The 9 crystals that contain sulfur in the table below were treated with optPBE-vdW in VASP, and their calculated volume per atom and density are listed. The column for mean atomic mass requires no calculation, since it is fixed by the formula of each crystal.

| crystal | mean atomic mass (u) | volume per atom (Å³) | density (g/cm³) |
|---|---|---|---|
| ZnS (P6_3mc) | 48.72 | 20.47 | 4.0 |
| PbS (rock salt) | 119.63 | 27.43 | 7.2 |
| CdS (wurtzite) | 72.23 | 26.43 | 4.5 |
| BaS (rock salt) | 84.70 | 33.75 | 4.2 |
| SnS2 (CdI2 type) | 60.94 | 24.22 | 4.2 |
| HgS (zinc blende) | 116.33 | 27.44 | 7.0 |
| ScS (rock salt) | 38.51 | 17.99 | 3.6 |
| TaS2 (CdI2 type) | 81.69 | 20.32 | 6.7 |
| PtS2 (CdI2 type) | 86.40 | 19.69 | 7.3 |

The density and the mean atomic mass broadly increase together across the table. This tendency is not without exceptions. CdS has a higher density than BaS (4.5 g/cm³ against 4.2 g/cm³), yet its mean atomic mass is lower (72.23 u against 84.70 u). Since density is the mean atomic mass divided by the volume per atom, the larger volume per atom of BaS (33.75 Å³, compared with 26.43 Å³ for CdS) accounts for its lower density, even though its atoms are heavier. A similar density does not imply a similar mean atomic mass: PbS and PtS2, at 7.2 g/cm³ and 7.3 g/cm³, have mean atomic masses of 119.63 u and 86.40 u respectively.